### Calculated minimum direct gaps of crystals of four elements

For 10 crystals of four elements, the minimum direct gaps given here were obtained from MS2 calculations carried out with VASP. The crystal structures used here had been relaxed beforehand with r2SCAN. The column of mean atomic masses is taken from the formulas and does not come from the calculations.

```
crystal    structure  mean atomic mass (u)  minimum direct gap (eV)
Mg4TiSiO8       P3m1                 21.51                    4.934
NaLaTi2O6     P4/mmm                 35.36                    2.593
NaLaZr2O6     P4/mmm                 44.03                    3.667
ZrHfGe2O6       Amm2                 51.10                    3.145
KZr2BiO6      P4/mmm                 52.65                    2.803
BeAg2SnS4      I-42m                 58.96                    0.728
NaLaHf2O6     P4/mmm                 61.49                    4.036
LaHfNO2         Pmma                 72.68                    1.451
MgPbSeS        P-6m2                 85.63                    1.269
Cd4Te2SeS       P3m1                101.98                    0.345
```

In general, a larger minimum direct gap goes along with a lower mean atomic mass in this set. The tendency does not hold for every pair. NaLaHf2O6 has the larger minimum direct gap (4.036 eV against 2.593 eV for NaLaTi2O6), yet its mean atomic mass of 61.49 u is higher than that of NaLaTi2O6, at 35.36 u. A further exception concerns LaHfNO2 and BeAg2SnS4: LaHfNO2 has the larger minimum direct gap of the two, 1.451 eV against 0.728 eV, yet its mean atomic mass is higher than that of BeAg2SnS4, with 72.68 u compared with 58.96 u. The minimum direct gap is largest for Mg4TiSiO8, at 4.934 eV, and smallest for Cd4Te2SeS, at 0.345 eV.